For 16 crystals that contain aluminium I calculated the effective electron mass, minimum direct gap and effective hole mass with PBE+D3, using CP2K, and collected the results below. The crystal structures were relaxed with PBE beforehand. Mean atomic mass is listed for reference. It follows from the formula.

| crystal | mean atomic mass (u) | electron mass (mₑ) | minimum direct gap (eV) | hole mass (mₑ) |
|---|---|---|---|---|
| Al3GaO6 (R3) | 25 | 0.368 | 4.566 | 1.82 |
| AlGaO3 (R-3c) | 29 | 0.302 | 2.834 | 0.77 |
| AlGa3O6 (Cm) | 33 | 0.263 | 2.525 | 4.36 |
| Al4AsP3 (R3m) | 34 | 0.335 | 2.251 | 0.34 |
| AlGa5N6 (Cm) | 38 | 0.184 | 2.030 | 0.45 |
| AlGa5N6 (R3) | 38 | 0.188 | 2.086 | 0.45 |
| LaAlO3 (R-3c) | 43 | 0.685 | 4.060 | 1.66 |
| AlGa3In2N6 (P3m1) | 46 | 0.104 | 0.498 | 0.40 |
| AlInS3 (R-3) | 48 | 0.125 | 1.427 | 0.73 |
| Al6GaAs6N (Imm2) | 50 | 0.110 | 0.953 | 0.21 |
| AlGaIn2S6 (Cm) | 52 | 0.166 | 1.260 | 1.05 |
| AlBiO3 (R-3c) | 57 | 0.469 | 2.555 | 1.03 |
| Al2Ga2InAs5 (Cm) | 68 | 0.038 | 0.497 | 0.09 |
| Al3GaIn2As6 (Cm) | 69 | 0.043 | 0.498 | 0.11 |
| AlGa2SbAs2 (Cm) | 73 | 0.029 | 0.315 | 0.07 |
| AlGaIn2Se6 (Cm) | 80 | 0.165 | 0.689 | 0.77 |

The largest effective hole mass belongs to AlGa3O6 (4.36 mₑ), the smallest to AlGa2SbAs2 (0.07 mₑ). Crystals with a larger effective hole mass mostly have a larger minimum direct gap as well, though not in every case. Compare AlGaIn2Se6 and Al4AsP3: AlGaIn2Se6 has an effective hole mass of 0.77 mₑ and Al4AsP3 one of 0.34 mₑ, so AlGaIn2Se6 has the larger effective hole mass. Its minimum direct gap is smaller, though: 0.689 eV for AlGaIn2Se6, 2.251 eV for Al4AsP3.